## Density of states near the Fermi level and work function of films with (111) faces that contain palladium

Below are the density of states near the Fermi level and work function for 7 films with (111) faces that contain palladium. I computed every value with PBEsol in Quantum ESPRESSO 7.5.

```
crystal         crystal structure                    film  DOS within 0.2 eV of the Fermi level (states/eV per atom)  work function (eV)
LaPd3(111)             Cu3Au type                   4.8 Å                                                        0.3               3.382
Li2Au3Pd3(111)                  –  9 Å, Pd at the surface                                                        0.4               4.672
TiPd3(111)             Cu3Au type                   6.7 Å                                                        0.5               5.022
ScPd3(111)             Cu3Au type                   4.6 Å                                                        0.6               4.569
Mn2Ni3Pd3(111)                  –  8 Å, Pd at the surface                                                        1.1               5.197
CoPd(111)                       –  9 Å, Co at the surface                                                        1.4               4.904
Pd(111)                       fcc                   9.0 Å                                                        2.2               5.444
```

I see a tendency for the density of states near the Fermi level to be higher where the work function is larger. Li2Au3Pd3(111) and ScPd3(111) do not fit the trend: work function 4.672 eV against 4.569 eV, yet density of states near the Fermi level 0.4 states/eV per atom against 0.6 states/eV per atom, so the density of states near the Fermi level of Li2Au3Pd3(111) is lower.